The table below lists the density and volume per atom of 8 crystals that contain arsenic, calculated with LDA in VASP. The mean atomic mass listed in the table follows from the composition and requires no calculation.

| crystal | density (g/cm³) | volume per atom (Å³) | mean atomic mass (u) |
|---|---|---|---|
| CdGeAs2 (I-42d) | 5.67 | 24.51 | 84 |
| Al2Ga2In4Sb5As3 (Pm) | 5.40 | 28.58 | 93 |
| Ba6Na2BiAsO12 (R-3) | 6.39 | 15.90 | 61 |
| Al2Ga3As5 (Cm) | 4.76 | 22.26 | 64 |
| In3As2P (C2) | 5.47 | 26.58 | 88 |
| BaCa2As2 (P-3m1) | 3.93 | 31.02 | 73 |
| CoAs6Te2 (P-62m) | 6.95 | 20.28 | 85 |
| AlIn2As3 (P3m1) | 5.18 | 25.73 | 80 |

Among the crystals considered, CoAs6Te2 has the highest density (6.95 g/cm³) and BaCa2As2 the lowest (3.93 g/cm³). The volume per atom tends to be smaller where the density is higher, although the trend is not strict.

An exception is In3As2P: its density (5.47 g/cm³) is higher than that of Al2Ga3As5 (4.76 g/cm³), yet its volume per atom (26.58 Å³) is larger than that of Al2Ga3As5 (22.26 Å³). Density equals the mean atomic mass divided by the volume per atom. For In3As2P, the larger volume per atom is outweighed by a mean atomic mass of 88 u, compared with 64 u for Al2Ga3As5, and In3As2P is therefore the denser crystal.